**Films that contain magnesium and their band gap, ionisation energy and mean nearest-neighbour distance**

The table below lists the band gap, ionisation energy and mean nearest-neighbour distance of 13 films that contain magnesium, as calculated with r2SCAN in the unnamed code.

```
crystal            crystal structure                    film  band gap (eV)  ionisation energy (eV)  mean nearest-neighbour distance (Å)
MgCN2(11-20)                P6_3/mmc                   6.5 Å            3.9                     5.7                               1.4387
MgSiO3(11-20)                    R-3                   9.4 Å            4.4                     7.0                               1.7738
MgGeO3(0001)                     R-3                   9.3 Å            4.6                     5.9                               1.8891
MgTiO3(0001)                     R-3                  18.5 Å            4.0                     6.0                               1.8936
NaMgF3(001)                     Pnma                  10.7 Å            6.8                     8.4                               2.0152
MgZn2N2(10-11)                 P-3m1                  12.8 Å            0.6                     3.9                               2.0610
MgCdS2(11-20)                   P3m1                   6.1 Å            3.1                     6.4                               2.4209
MgZn2P2(11-20)                     –  8 Å, Zn at the surface            1.3                     4.8                               2.4271
Mg2ZnSe2S(100)                Cmc2_1                   6.2 Å            3.1                     6.0                               2.4393
Mg6Se5S(010)                    C2/m                   5.7 Å            0.7                     4.8                               2.6242
Mg2CdHgTe4(11-20)               P3m1                   4.6 Å            2.6                     5.8                               2.7391
CaMgGe(110)             half-Heusler                   4.8 Å            0.8                     3.3                               2.7790
MgTe(10-10)                NiAs type                  10.9 Å            1.9                     5.9                               2.9285
```

On the whole, the crystals with the larger band gap are those with the smaller mean nearest-neighbour distance. Mg2CdHgTe4(11-20) and MgZn2N2(10-11) form an exception: with band gap values of 2.6 eV and 0.6 eV, the mean nearest-neighbour distance of Mg2CdHgTe4(11-20) (2.7391 Å) is larger than that of MgZn2N2(10-11) (2.0610 Å).

A further exception is found when NaMgF3(001) is compared with MgCN2(11-20): NaMgF3(001) has the larger band gap (6.8 eV against 3.9 eV), yet its mean nearest-neighbour distance is larger than that of MgCN2(11-20) (2.0152 Å against 1.4387 Å). Of the crystals listed, MgTe(10-10) has the largest mean nearest-neighbour distance, 2.9285 Å, and MgCN2(11-20) the smallest, 1.4387 Å.